## Calculated outward shift of the neighbours, defect formation energy and maximum shift of a host atom for a set of point defects in crystals that contain antimony

VASP calculations with PBE give the outward shift of the neighbours, defect formation energy and maximum shift of a host atom of the 9 point defects in crystals that contain antimony listed here.

| crystal | crystal structure | defect | mean outward shift of neighbours (Å) | defect formation energy (eV) | max. shift of a host atom (Å) |
|---|---|---|---|---|---|
| AlGa4InSb6 | P3m1 | Al-on-Ga antisite (site 3 of 4), cell of 36 atoms | 0.00 | -0.001 | 0.0 |
| Ag5HgSbO6 | P-31c | Ag vacancy (3-fold site), cell of 25 atoms | 0.04 | 0.894 | 0.2 |
| CsSb2S4 | P-1 | S vacancy (site 4 of 4), cell of 27 atoms | -0.11 | 1.211 | 0.4 |
| B2SbAs | R3m | B vacancy (next to 3 As and 1 Sb), cell of 27 atoms | -0.01 | 1.420 | 0.2 |
| AlGa2Sb2As | Cm | Ga vacancy (next to 1 As and 3 Sb), cell of 35 atoms | -0.24 | 2.195 | 0.3 |
| AlGa2Sb2P | P3m1 | Sb vacancy (next to 4 Ga), cell of 23 atoms | -0.21 | 2.251 | 0.4 |
| CoSb3 | Im-3 | Co-on-Sb antisite, cell of 32 atoms | -0.09 | 2.622 | 0.3 |
| Ga5Sb2As3 | Cm | As vacancy (site 1 of 3), cell of 29 atoms | -0.20 | 2.883 | 0.8 |
| RuSb2 | Pnnm | Sb-on-Ru antisite, +0.8% biaxial strain in the (001) plane, cell of 24 atoms | 0.27 | 3.405 | 0.4 |

Extremes of defect formation energy: the Sb-on-Ru antisite in RuSb2 at 3.405 eV and the Al-on-Ga antisite in AlGa4InSb6 at -0.001 eV. Maximum shift of a host atom and defect formation energy tend to increase together across the table. Counter to this, the defect formation energy of the S vacancy in CsSb2S4 (1.211 eV) is lower than that of the Co-on-Sb antisite in CoSb3 (2.622 eV), although the S vacancy in CsSb2S4 has the larger maximum shift of a host atom (0.4 Å against 0.3 Å). The defects are neutral, and their energies refer to atoms exchanged with the pure elements.